The following table summarizes the band gaps of 7 crystals of space group Cc that contain oxygen, as calculated with the unnamed code at the r2SCAN level. The atomic positions and cell parameters had been optimized with PBE before these calculations were performed. Unlike the other columns, the mean atomic mass is determined by the composition alone and was not calculated.

\begin{tabular}{lrr}
\hline
crystal & mean atomic mass (u) & band gap (eV) \\
\hline
Lu4NbAlO10 & 61.2 & 3.94 \\
Lu4NbGaO10 & 63.9 & 3.86 \\
TaAlN2O & 50.4 & 3.44 \\
Lu4NbInO10 & 66.7 & 3.34 \\
ZrTiN2O & 36.6 & 1.97 \\
Li2CrO3 & 19.0 & 0.00 \\
Li2VO3 & 18.8 & 0.00 \\
\hline
\end{tabular}

For Lu4NbAlO10 3.94 eV, Lu4NbGaO10 3.86 eV, Lu4NbInO10 3.34 eV, where one element is replaced by the next heavier member of its group, the band gap becomes smaller at each step. On the whole, crystals with a higher mean atomic mass are found to have a larger band gap. A deviation is observed for Lu4NbInO10 compared with Lu4NbAlO10. Its mean atomic mass is higher (66.7 u against 61.2 u), but its band gap (3.34 eV) is smaller than that of Lu4NbAlO10 (3.94 eV). When the crystals are grouped, the 3 that contain niobium show a mean band gap of 3.71 eV, while the remainder show 1.35 eV.